## Films that contain oxygen: ionisation energy, electron affinity and minimum direct gap

For 18 films that contain oxygen we calculated the ionisation energy, electron affinity and minimum direct gap with PBEsol in VASP, and the table collects those values. The structures weren't relaxed again. They had been relaxed with PBE before.

| crystal | crystal structure | film | ionisation energy (eV) | electron affinity (eV) | minimum direct gap (eV) |
|---|---|---|---|---|---|
| Ge5S4O6(0001) | – | 10 Å, S at the surface | 5.46 | 4.4 | 1.9 |
| SnO2(100) | rutile | 7.2 Å | 8.02 | 6.5 | 1.6 |
| GeO2(0001) | P3_221 | 5.8 Å | 8.17 | 6.3 | 1.8 |
| Bi2TeO2(101) | I4/mmm | 3.8 Å | 4.68 | 3.8 | 1.3 |
| ScNbO4(001) | I4_1/a | 5.3 Å | 7.16 | 3.5 | 3.8 |
| Y2O3(0001) | R-3c | 10.1 Å | 3.56 | 1.1 | 2.6 |
| TaNO(001) | P2_1/c | 7.7 Å | 6.89 | 5.0 | 2.0 |
| Ge2N2O(010) | Cmc2_1 | 8.8 Å | 6.63 | 5.1 | 1.5 |
| ScAlO3(100) | C2/m | 12.5 Å | 6.49 | 2.4 | 4.3 |
| Sc2O3(0001) | R-3c | 7.2 Å | 8.28 | 3.5 | 4.8 |
| Y2HfO5(001) | Cmcm | 16.3 Å | 4.40 | 1.2 | 3.3 |
| Mg2Ti3O8(100) | C2/m | 14.6 Å | 5.83 | 3.3 | 2.6 |
| ZrTiO4(100) | C2/m | 15.4 Å | 6.06 | 4.2 | 2.0 |
| YScO3(11-20) | P3m1 | 7.1 Å | 4.56 | 1.6 | 3.2 |
| YNbO4(001) | P2/c | 10.6 Å | 7.24 | 3.7 | 3.5 |
| NbBO4(110) | I4_1/amd | 8.9 Å | 7.88 | 5.3 | 2.6 |
| Li2NbBiO6(11-20) | R-3 | 10.5 Å | 7.15 | 6.4 | 0.9 |
| AlPO4(001) | P2_1 | 9.0 Å | 7.86 | 4.2 | 3.7 |

For minimum direct gap, the two ends are Sc2O3(0001) at 4.8 eV and Li2NbBiO6(11-20) at 0.9 eV. If you sort by minimum direct gap, the electron affinity mostly goes down, so a larger minimum direct gap tends to come with a smaller electron affinity.

Against the trend, NbBO4(110) has a larger minimum direct gap than Bi2TeO2(101), 2.6 eV against 1.3 eV, and an electron affinity that is larger, 5.3 eV against 3.8 eV. Likewise for ScNbO4(001) and Y2O3(0001): ScNbO4(001) comes with the larger minimum direct gap (3.8 eV versus 2.6 eV), and still the electron affinity of ScNbO4(001) is larger than that of Y2O3(0001), 3.5 eV as opposed to 1.1 eV. The 4 crystals that contain scandium have a mean minimum direct gap of 4.0 eV, and the rest have one of 2.2 eV.